## Sulfur-doped crystals that contain nitrogen and their calculated substitution energy and change in volume per atom

This table gathers calculated values of the substitution energy and change in volume per atom for 8 sulfur-doped crystals that contain nitrogen. All of them come from PBE calculations run in VASP.

```
crystal,crystal structure,defect,substitution energy (eV),change in volume (%)
Ga2PN,P-4m2,"S-doped, cell of 32 atoms",-1.2,3.823
InN,zinc blende,"S-doped, cell of 32 atoms",-0.8,3.581
Ga3AsPN,P3m1,"S-doped, cell of 24 atoms",-0.3,1.363
Y2CBrN3,Cmmm,"S-doped, cell of 28 atoms",1.4,5.313
YScGaN3,P3m1,"S-doped, −3% biaxial strain in the (0001) plane, cell of 24 atoms",1.5,2.994
MoN,P6_3/mmc,"S-doped, cell of 32 atoms",1.9,2.849
AlGa2N3,P3m1,"S-doped, cell of 24 atoms",2.5,5.997
B6PN5,Cm,"S-doped, cell of 36 atoms",5.6,3.775
```

Sorting the table by substitution energy does not bring the change in volume per atom into any recognisable order. Of the crystals in the table, S-doped AlGa2N3 has the largest change in volume per atom, at 5.997 %, and S-doped Ga3AsPN the smallest change in volume per atom, at 1.363 %.